**The Fermi velocity and mean nearest-neighbour distance of crystals that contain thallium**

This table holds calculated values, not measured ones: the Fermi velocity and mean nearest-neighbour distance of 9 crystals that contain thallium, obtained with PBEsol in GPAW 26.7.0. Unlike the other columns, the mean atomic mass follows from the formula alone.

| crystal | structure | mean atomic mass (u) | mean Fermi velocity (×10⁵ m/s) | mean nearest-neighbour distance (Å) |
|---|---|---|---|---|
| NbMnTlCo | F-43m | 103 | 1.9 | 2.68 |
| Cr2Tl | I4/mmm | 103 | 2.9 | 2.54 |
| ZrTl | P4/nmm | 148 | 3.1 | 3.01 |
| YTl | CsCl type | 147 | 3.6 | 3.23 |
| NaTl | Fd-3m | 114 | 7.1 | 3.23 |
| YTl3 | Cu3Au type | 176 | 7.3 | 3.30 |
| GaTlAs2 | P4/mmm | 106 | 8.8 | 2.78 |
| CaTl3 | Cu3Au type | 163 | 9.0 | 3.36 |
| Li2TlAu | F-43m | 104 | 10.4 | 2.83 |

Crystals with a larger mean nearest-neighbour distance mostly have a higher mean atomic mass as well. The tendency does not hold for NaTl and ZrTl. The mean nearest-neighbour distance of NaTl is 3.23 Å and that of ZrTl is 3.01 Å, but the mean atomic mass of NaTl, 114 u, is lower than the 148 u of ZrTl. The largest mean nearest-neighbour distance in the table belongs to CaTl3, at 3.36 Å, and the smallest to Cr2Tl, at 2.54 Å.